**Computed defect formation energy, maximum shift of a host atom, outward shift of the neighbours and maximum gap near the Fermi level for a set of mercury vacancies**

Calculations with PBEsol in Quantum ESPRESSO give the defect formation energy, maximum shift of a host atom, outward shift of the neighbours and maximum gap near the Fermi level of the 6 mercury vacancies listed below.

```
crystal     crystal structure                                                               defect  defect formation energy (eV)  max. shift of a host atom (Å)  mean outward shift of neighbours (Å)  max. gap near the Fermi level (eV)
HgPbS2                    R3m                                         Hg vacancy, cell of 27 atoms                         2.007                          1.043                                   0.1                               1.092
Cd2HgS3                 I-4m2  Hg vacancy, +1% biaxial strain in the (001) plane, cell of 29 atoms                         2.909                          0.162                                  -0.1                               0.661
CdHgS2                  P-4m2                                         Hg vacancy, cell of 31 atoms                         2.725                          0.174                                  -0.2                               0.437
Cd2HgTe3                I-4m2                                         Hg vacancy, cell of 29 atoms                         1.790                          0.318                                  -0.3                               0.350
TiHg4GeSe8                 C2                           Hg vacancy (site 2 of 3), cell of 27 atoms                         1.508                          1.358                                  -0.3                               0.590
MgCdHgTe3                Imm2                                         Hg vacancy, cell of 29 atoms                         2.050                          0.366                                  -0.3                               0.759
```

Of all entries, the Hg vacancy in Cd2HgS3 shows the highest defect formation energy and the Hg vacancy in TiHg4GeSe8 the lowest defect formation energy. The defect formation energy and the maximum shift of a host atom tend to move in opposite directions: a higher defect formation energy usually comes with a smaller maximum shift of a host atom. The Hg vacancy in HgPbS2 and the Hg vacancy in Cd2HgTe3 go against the tendency. With 2.007 eV against 1.790 eV, the defect formation energy of the Hg vacancy in HgPbS2 is higher, while its maximum shift of a host atom, 1.043 Å, is larger than that of the Hg vacancy in Cd2HgTe3, 0.318 Å.